### Point defects in crystals that contain selenium and their calculated substitution energy and density of states near the Fermi level

Below are calculated values of the substitution energy and density of states near the Fermi level for 15 point defects in crystals that contain selenium, obtained with r2SCAN+D3(BJ) in GPAW 26.7.0.

| crystal | crystal structure | defect | substitution energy (eV) | DOS within 0.4 eV of the Fermi level (states/eV per atom) |
|---|---|---|---|---|
| NbSe2 | P-6m2 | Cl-doped, cell of 36 atoms | −0.999 | 0.706 |
| PtTeSe | P3m1 | Rh-doped, cell of 27 atoms | −0.335 | 0.255 |
| Ta2Se | P4/nmm | Zr-doped, cell of 24 atoms | 0.098 | 0.523 |
| Pt2SnSe6 | P-3m1 | Sb-doped, cell of 36 atoms | 0.317 | 0.158 |
| Pt3Se4S2 | P3m1 | Cl-doped, cell of 36 atoms | 0.419 | 0.201 |
| Hf4TeSe7 | P3m1 | I-doped, cell of 36 atoms | 0.570 | 0.233 |
| TiSnSe4 | P2/m | As-doped, cell of 24 atoms | 1.143 | 0.225 |
| TiSe2 | CdI2 type | As-doped, cell of 27 atoms | 1.651 | 0.239 |
| TaNbW2Se8 | Pmm2 | As-doped, cell of 24 atoms | 1.782 | 0.343 |
| NbWMo2Se8 | Pmm2 | Sb-doped, cell of 24 atoms | 2.173 | 0.269 |
| TaMoSeS3 | P3m1 | P-doped, cell of 24 atoms | 2.225 | 0.328 |
| NbMoSe3S | P3m1 | As-doped, cell of 36 atoms | 2.243 | 0.368 |
| ZrPtSe2S2 | P3m1 | As-doped, cell of 24 atoms | 2.482 | 0.176 |
| ZrHfTe2Se2 | P-3m1 | In-doped, cell of 24 atoms | 2.799 | 0.205 |
| TaSe2 | P-6m2 | Sb-doped, cell of 36 atoms | 3.775 | 0.590 |

Of all the crystals listed, Cl-doped NbSe2 has the highest density of states near the Fermi level (0.706 states/eV per atom) and Sb-doped Pt2SnSe6 the lowest (0.158 states/eV per atom). The substitution energy does not follow the density of states near the Fermi level in any evident way here.